Calculated Debye temperature and shear modulus for crystals that contain oxygen

Below you will find 10 crystals that contain oxygen, each with its Debye temperature and shear modulus as calculated in MACE 0.3.16 with MACE-MPA-0.

| crystal | structure | elastic Debye temperature (K) | shear modulus (GPa) |
|---|---|---|---|
| BaSc2ZrO6 | Pmc2_1 | 498.17 | 65.30 |
| LaCrTeO6 | P-31m | 302.60 | 25.72 |
| Ba2NbAlO6 | Fm-3m | 543.12 | 93.32 |
| Sc2ZrO5 | Cmc2_1 | 561.62 | 63.96 |
| CaTi2PbO6 | Pmm2 | 389.41 | 41.97 |
| LuScTi2O6 | P-3m1 | 467.19 | 58.01 |
| Ba2CaWO6 | Fm-3m | 408.75 | 60.40 |
| AlGaIn2O6 | R3 | 534.62 | 81.03 |
| TaFeO4 | I-4m2 | 440.78 | 61.86 |
| Al4CoCuO8 | F-43m | 655.82 | 77.04 |

Of the crystals in the table, Ba2NbAlO6 has the highest shear modulus (93.32 GPa) and LaCrTeO6 the lowest shear modulus (25.72 GPa). There is a tendency for a higher shear modulus to go with a higher Debye temperature. It is a tendency, not a strict rule. Compare Ba2NbAlO6 with Al4CoCuO8: the shear modulus is 93.32 GPa for Ba2NbAlO6 and 77.04 GPa for Al4CoCuO8, so Ba2NbAlO6 has the higher shear modulus. Even so, its Debye temperature of 543.12 K is lower than the 655.82 K of Al4CoCuO8. If you separate out the 3 crystals that contain aluminium, their mean shear modulus is 83.80 GPa, compared with 53.89 GPa for the rest.